**Crystals that contain germanium: band gap and effective electron mass**

Calculations with PBEsol+D3(BJ) in SIESTA were carried out for 6 crystals that contain germanium. The table lists the resulting band gap and effective electron mass. The geometries used were taken from prior relaxations with PBEsol. No calculation was needed for the mean atomic mass, which followed from the formula.

| crystal | band gap (eV) | mean atomic mass (u) | electron mass (mₑ) |
|---|---|---|---|
| Si2GeO6 (C222) | 4.284 | 25 | 0.586 |
| Si2GeN4 (Cc) | 3.271 | 26 | 0.598 |
| MgGeO3 (Pnma) | 2.892 | 29 | 0.376 |
| GeO2 (C2/c) | 3.490 | 35 | 0.543 |
| In2SiGeO7 (Cm) | 2.375 | 40 | 0.290 |
| Zn2GeSnO6 (R3) | 1.415 | 42 | 0.204 |

A higher mean atomic mass mostly went together with a smaller effective electron mass. The trend did not hold for Si2GeN4 compared with Si2GeO6. Although Si2GeN4 had the higher mean atomic mass (26 u versus 25 u), its effective electron mass (0.598 mₑ) was larger than that of Si2GeO6 (0.586 mₑ). The upper end of the effective electron mass range was 0.598 mₑ, for Si2GeN4. The lower end was 0.204 mₑ, for Zn2GeSnO6.

It was taken into account that PBEsol+D3(BJ) usually gives band gaps below the measured values.